## Computed values of density of states near the Fermi level, volume per atom and density for crystals that contain niobium

For this report I calculated the density of states near the Fermi level, volume per atom and density of 16 crystals that contain niobium with HSE06, using the unnamed code, and the results are collected in the table.

| crystal | structure | DOS within 0.2 eV of the Fermi level (states/eV per atom) | volume per atom (Å³) | density (g/cm³) |
|---|---|---|---|---|
| Nb5Se4 | I4/m | 0.38 | 18.58 | 7.751 |
| NbGe | P2_13 | 0.31 | 16.72 | 8.218 |
| TaNb2W5 | I4/mmm | 0.45 | 16.42 | 16.254 |
| TiNbAl4 | Amm2 | 0.32 | 15.80 | 4.355 |
| NbRu | Cmmm | 0.74 | 15.55 | 10.359 |
| NbVMo2 | P4/mmm | 0.57 | 15.30 | 9.111 |
| NbAl6Mo | P4/mmm | 0.32 | 15.26 | 4.772 |
| NbS | NiAs type | 0.52 | 15.25 | 6.804 |
| NbMoSi4 | P4/mmm | 0.19 | 13.86 | 6.016 |
| NbAl5Ni2 | I4/mmm | 0.18 | 13.81 | 5.189 |
| NbCu6Mo | P4/mmm | 0.33 | 13.00 | 9.102 |
| TaNb3B4 | Pm-3m | 0.14 | 12.04 | 8.667 |
| NbVN2 | P3m1 | 0.20 | 11.56 | 6.173 |
| Nb4MoC2N3 | P-6m2 | 0.29 | 10.67 | 8.304 |
| NbN | NiAs type | 0.14 | 10.45 | 8.495 |
| Ta2NbVN4 | Pmm2 | 0.03 | 10.14 | 11.500 |

Crystals with a larger volume per atom mostly have a higher density of states near the Fermi level as well, though this is a tendency and not a strict rule. For NbGe and NbS, the relation is reversed. The volume per atom of NbGe is larger (16.72 Å³ against 15.25 Å³), but its density of states near the Fermi level is lower (0.31 states/eV per atom against 0.52 states/eV per atom).

A similar volume per atom does not mean a similar density of states near the Fermi level here. NbRu and NbAl6Mo have volumes per atom of 15.55 Å³ and 15.26 Å³, but densities of states near the Fermi level of 0.74 states/eV per atom and 0.32 states/eV per atom. At the top of the range for density of states near the Fermi level is NbRu with 0.74 states/eV per atom, and at the bottom is Ta2NbVN4 with 0.03 states/eV per atom.